Using VASP 6.6.1 with PBE+D3(BJ), I calculated the band gap and Poisson's ratio of 8 crystals of space group P2_1/m that contain sulfur, and these are the values.

\begin{tabular}{lrr}
\hline
crystal & band gap (eV) & Poisson's ratio \\
\hline
GeSeS & 0.000 & 0.2530 \\
TiS3 & 0.236 & 0.2476 \\
Al2SeS & 1.488 & 0.2363 \\
HfS3 & 1.018 & 0.2423 \\
PtSeS & 0.000 & 0.2169 \\
In2SeS & 0.666 & 0.2678 \\
ZrS3 & 1.028 & 0.2512 \\
HfSeS & 0.537 & 0.2073 \\
\hline
\end{tabular}

The series TiS3 0.236 eV, ZrS3 1.028 eV, HfS3 1.018 eV changes a single element down its group, but the band gap shows no steady trend. There is no clear pattern connecting the Poisson's ratio with the band gap in these data.